The table lists the density of states near the Fermi level and maximum atomic spin moment of 19 films with (11-20) faces. All values were calculated with PBE in VASP. Before these calculations, the structures were relaxed with a different method, PBEsol.

```json
[
  {"crystal": "NiPd(11-20)", "crystal structure": "R-3m", "film": "4.0 Å", "DOS within 0.2 eV of the Fermi level (states/eV per atom)": 1.74, "max. spin moment of an atom (μB)": 0.91},
  {"crystal": "CoRh(11-20)", "crystal structure": "R-3m", "film": "9.1 Å", "DOS within 0.2 eV of the Fermi level (states/eV per atom)": 1.49, "max. spin moment of an atom (μB)": 1.94},
  {"crystal": "CoNiPd(11-20)", "crystal structure": "P3m1", "film": "7.8 Å", "DOS within 0.2 eV of the Fermi level (states/eV per atom)": 1.19, "max. spin moment of an atom (μB)": 1.98},
  {"crystal": "FeCo(11-20)", "crystal structure": "R-3m", "film": "7.5 Å", "DOS within 0.2 eV of the Fermi level (states/eV per atom)": 1.17, "max. spin moment of an atom (μB)": 2.90},
  {"crystal": "NiCu(11-20)", "crystal structure": "WC type", "film": "8.6 Å", "DOS within 0.2 eV of the Fermi level (states/eV per atom)": 1.06, "max. spin moment of an atom (μB)": 0.41},
  {"crystal": "CoCu(11-20)", "crystal structure": "–", "film": "7 Å, Co at the surface", "DOS within 0.2 eV of the Fermi level (states/eV per atom)": 1.05, "max. spin moment of an atom (μB)": 1.80},
  {"crystal": "FeNi(11-20)", "crystal structure": "R-3m", "film": "7.4 Å", "DOS within 0.2 eV of the Fermi level (states/eV per atom)": 1.03, "max. spin moment of an atom (μB)": 2.92},
  {"crystal": "Co3Ge2(11-20)", "crystal structure": "P-6m2", "film": "7.8 Å", "DOS within 0.2 eV of the Fermi level (states/eV per atom)": 1.03, "max. spin moment of an atom (μB)": 0.96},
  {"crystal": "Co2NiCu3(11-20)", "crystal structure": "–", "film": "7 Å, Ni at the surface", "DOS within 0.2 eV of the Fermi level (states/eV per atom)": 1.00, "max. spin moment of an atom (μB)": 1.59},
  {"crystal": "Co2Cu3Ru(11-20)", "crystal structure": "–", "film": "7 Å, Ru at the surface", "DOS within 0.2 eV of the Fermi level (states/eV per atom)": 0.97, "max. spin moment of an atom (μB)": 1.72},
  {"crystal": "CdCoTe2(11-20)", "crystal structure": "R3m", "film": "6.4 Å", "DOS within 0.2 eV of the Fermi level (states/eV per atom)": 0.97, "max. spin moment of an atom (μB)": 1.90},
  {"crystal": "TiMnSb2(11-20)", "crystal structure": "–", "film": "8 Å, Ti at the surface", "DOS within 0.2 eV of the Fermi level (states/eV per atom)": 0.82, "max. spin moment of an atom (μB)": 2.94},
  {"crystal": "ZnCoTe2(11-20)", "crystal structure": "R3m", "film": "6.2 Å", "DOS within 0.2 eV of the Fermi level (states/eV per atom)": 0.82, "max. spin moment of an atom (μB)": 1.59},
  {"crystal": "AlCo2Cu3(11-20)", "crystal structure": "–", "film": "7 Å, Al at the surface", "DOS within 0.2 eV of the Fermi level (states/eV per atom)": 0.81, "max. spin moment of an atom (μB)": 1.38},
  {"crystal": "MnNiSb2(11-20)", "crystal structure": "–", "film": "8 Å, Ni at the surface", "DOS within 0.2 eV of the Fermi level (states/eV per atom)": 0.77, "max. spin moment of an atom (μB)": 2.54},
  {"crystal": "MnSb(11-20)", "crystal structure": "–", "film": "8 Å, Mn at the surface", "DOS within 0.2 eV of the Fermi level (states/eV per atom)": 0.65, "max. spin moment of an atom (μB)": 3.38},
  {"crystal": "MnPtSb2(11-20)", "crystal structure": "–", "film": "8 Å, Pt at the surface", "DOS within 0.2 eV of the Fermi level (states/eV per atom)": 0.61, "max. spin moment of an atom (μB)": 2.44},
  {"crystal": "TaVN2(11-20)", "crystal structure": "P-6m2", "film": "8.5 Å", "DOS within 0.2 eV of the Fermi level (states/eV per atom)": 0.37, "max. spin moment of an atom (μB)": 0.94},
  {"crystal": "KTiSe2(11-20)", "crystal structure": "R3m", "film": "5.6 Å", "DOS within 0.2 eV of the Fermi level (states/eV per atom)": 0.35, "max. spin moment of an atom (μB)": 0.48}
]
```

The maximum atomic spin moment is largest for MnSb(11-20), at 3.38 μB. It is smallest for NiCu(11-20), at 0.41 μB. The maximum atomic spin moment and the density of states near the Fermi level show no clear relation in this table. The mean maximum atomic spin moment is 2.83 μB for the 4 crystals that contain antimony. It is 1.56 μB for the remaining ones.